**Computed formation energy and volume per atom of crystals of four elements**

The following table gives calculated formation energy and volume per atom for 12 crystals of four elements. The calculations used PBE as implemented in VASP 6.6.1.

| crystal | structure | formation energy (eV/atom) | volume per atom (Å³) |
|---|---|---|---|
| ScAlMgO4 | R3m | -3.11 | 11.05 |
| TiTa2IrO8 | Imm2 | -2.37 | 11.55 |
| LiNbMoO6 | R3 | -2.31 | 12.25 |
| La3Mo2N3O4 | Immm | -2.04 | 13.78 |
| ZrHf2CN2 | C2/m | -1.56 | 12.13 |
| LuAgPF | R3m | -1.55 | 17.04 |
| Al5InP3N3 | P3m1 | -0.49 | 16.02 |
| NiIr2RuSi8 | P2/m | -0.41 | 14.98 |
| GaCu2Ag3Pd2 | Pmmm | -0.15 | 15.34 |
| GaAuAsP | Pm | -0.06 | 22.52 |
| Cs2TaAsP | Immm | -0.01 | 38.22 |
| Cr4MoAs4C | P3m1 | 0.02 | 13.29 |

- Crystals with a higher formation energy generally have a larger volume per atom as well.
- One departure from the trend concerns Cr4MoAs4C and LuAgPF. The formation energy is 0.02 eV/atom for Cr4MoAs4C and -1.55 eV/atom for LuAgPF, while the volume per atom is 13.29 Å³ and 17.04 Å³ respectively, so the volume per atom of Cr4MoAs4C is smaller.
- The formation energy is highest for Cr4MoAs4C, with 0.02 eV/atom, and lowest for ScAlMgO4, with -3.11 eV/atom.